### Band gap and density of crystals that contain oxygen

We consider 13 crystals that contain oxygen. Their band gap and density were calculated at the PBEsol level with SIESTA and are listed in the table.

| crystal | band gap (eV) | density (g/cm³) |
|---|---|---|
| LaMg2TaO6 (C2/m) | 3.017 | 5.7 |
| Y2Au2S3O (Pm) | 1.728 | 7.0 |
| ZrHf2TiO8 (Pmm2) | 2.288 | 8.1 |
| GeO2 (Fd-3m) | 2.090 | 2.7 |
| Ba2CaZr2HfO9 (Amm2) | 3.277 | 6.3 |
| ScTaSn2O6 (P4/mmm) | 1.516 | 7.1 |
| VAg3O4 (C2/c) | 0.758 | 6.6 |
| GeO2 (Pbcn) | 1.463 | 6.2 |
| LuScO3 (P2/m) | 3.559 | 7.6 |
| Ba2NbSnO6 (P4/mmm) | 0.000 | 6.7 |
| SnO2 (C2/m) | 0.585 | 5.7 |
| MgO (CsCl type) | 2.354 | 3.6 |
| BaSrHf2O6 (Fm-3m) | 3.556 | 8.0 |

The density ranges from 2.7 g/cm³ for GeO2 (Fd-3m) to 8.1 g/cm³ for ZrHf2TiO8. The band gap does not follow the density in any evident way here. Averaged over the 3 crystals that contain hafnium, the density is 7.5 g/cm³. For the remaining crystals, the average is 5.9 g/cm³.